**Band gaps of crystals of space group R3m**

This entry collects band gaps of 15 crystals of space group R3m. We calculated everything with HSE06, using the unnamed code. Before these calculations, all structures had been relaxed with r2SCAN+rVV10. The mean atomic mass is not a calculated result. It follows directly from the formula.

| crystal | mean atomic mass (u) | band gap (eV) |
|---|---|---|
| Sc2GeTe4 | 96.1 | 0.000 |
| In2GeTe4 | 116.1 | 0.000 |
| Ga2TeSe2 | 85.0 | 0.000 |
| GeSb2Te4 | 118.1 | 0.408 |
| GeBi2Se4 | 115.2 | 0.426 |
| Sc2GeSe4 | 68.3 | 0.480 |
| GeBiSbTe4 | 130.5 | 0.514 |
| Sb2TeSe2 | 105.8 | 0.612 |
| GeBi2Te4 | 143.0 | 0.639 |
| Sc2GeS4 | 41.5 | 0.863 |
| Sc2TeSe2 | 75.1 | 1.049 |
| WTe2 | 146.3 | 1.375 |
| MoSe2 | 84.6 | 1.409 |
| WSe2 | 113.9 | 1.542 |
| WS2 | 82.7 | 1.603 |

We see no clear connection between mean atomic mass and band gap for these crystals. The band gap drops steadily down the group: Sc2GeS4 0.863 eV, Sc2GeSe4 0.480 eV, Sc2GeTe4 0.000 eV.

The mean atomic mass of In2GeTe4 (116.1 u) is almost that of WSe2 (113.9 u), while the band gap is 0.000 eV for In2GeTe4 and 1.542 eV for WSe2. If we group the 3 crystals that contain tungsten on their own, their band gap averages 1.507 eV. The others average 0.533 eV.